## Computed formation energy, density, mean nearest-neighbour distance and minimum direct gap of crystals of three elements

The table below lists formation energy, density, mean nearest-neighbour distance and minimum direct gap for 8 crystals of three elements. All values were calculated with PBEsol in GPAW 26.7.0.

```
crystal   structure  formation energy (eV/atom)  density (g/cm³)  mean nearest-neighbour distance (Å)  minimum direct gap (eV)
NaLi2As     Heusler                      −0.591            2.829                               2.7723                    1.555
Sr4SeS3       Pm-3m                      −2.158            3.964                               3.0194                    2.255
Li6MoO6         R-3                      −2.008            3.008                               1.9303                    2.514
LiAuS2         Pnnm                      −0.501            5.898                               2.4526                    1.323
Na2InCl3      P-3m1                      −1.477            3.019                               2.8577                    2.825
Na2CaSe2       Ibam                      −1.270            2.731                               2.8182                    2.061
Mg4As2Te      P-6m2                      −0.419            3.027                               2.5836                    0.883
SiCO4        P6_3mc                      −1.694            2.137                               1.4059                    5.832
```

Sorting by minimum direct gap roughly reverses the order by formation energy. A larger minimum direct gap mostly means a lower formation energy. An exception: Na2InCl3 has a larger minimum direct gap than Sr4SeS3 (2.825 eV, 2.255 eV), but a higher formation energy (−1.477 eV/atom, −2.158 eV/atom). The minimum direct gap of SiCO4 is the largest in the set (5.832 eV). The minimum direct gap of Mg4As2Te is the smallest (0.883 eV).